Calculations with r2SCAN+rVV10 in VASP provided the formation energy, band gap and mean nearest-neighbour distance of the 7 crystals of four elements listed here.

| crystal | structure | formation energy (eV/atom) | band gap (eV) | mean nearest-neighbour distance (Å) |
|---|---|---|---|---|
| YAl4GaN6 | P3m1 | -1.44 | 2.9 | 1.92 |
| YAl2InN4 | P2/m | -1.13 | 2.0 | 2.14 |
| Mo4TeSe3S4 | Pm | -0.84 | 0.9 | 2.46 |
| NbPtSe2S2 | P3m1 | -0.75 | 0.0 | 2.49 |
| AlGaSbAs | Pmm2 | -0.33 | 0.4 | 2.52 |
| ZrGaIn7Se7 | P3m1 | -0.52 | 0.0 | 2.63 |
| ScGe2SbTe5 | P3m1 | -0.44 | 0.4 | 2.92 |

The band gap and the mean nearest-neighbour distance tend to run in opposite directions: a larger band gap usually comes with a smaller mean nearest-neighbour distance. ScGe2SbTe5 and NbPtSe2S2 run against this tendency. The band gap is 0.4 eV for ScGe2SbTe5 and 0.0 eV for NbPtSe2S2, but the mean nearest-neighbour distance of ScGe2SbTe5, 2.92 Å, is larger than that of NbPtSe2S2, 2.49 Å. The 3 crystals that contain aluminium have a mean band gap of 1.8 eV. For the others, the mean is 0.3 eV.